The surface energy and band gap of 10 films that contain cadmium follow, all computed in the unnamed plane-wave code with PBEsol.

```
crystal	crystal structure	film	surface energy (J/m²)	band gap (eV)
CdTiO3(10-11)	R-3	13.0 Å	1.085	2.8
Mg2Zn2CdS5(11-20)	R3m	7.9 Å	0.489	2.5
Zn2CdHgS4(11-20)	P3m1	3.9 Å	0.285	2.4
ZnCd2Te3(100)	Imm2	4.5 Å	0.240	2.1
ZnCd2S3(100)	C2	6.0 Å	0.483	1.9
CdHgTeS(11-20)	R3m	4.4 Å	0.162	1.6
CdTe(110)	zinc blende	11.5 Å	0.276	1.3
Cd3SeS2(11-20)	P-3m1	7.7 Å	0.597	0.2
ZnCdO2(110)	P4/mmm	9.0 Å	0.510	0.0
CdO(001)	rock salt	18.8 Å	0.683	0.0
```

Of all entries, CdTiO3(10-11) has the highest surface energy, 1.085 J/m², and CdHgTeS(11-20) the lowest, 0.162 J/m². In this set, band gaps do not follow surface energies in any clear way. Crystals that contain oxygen (3 in the table) average 0.759 J/m² in surface energy, against 0.362 J/m² for the others.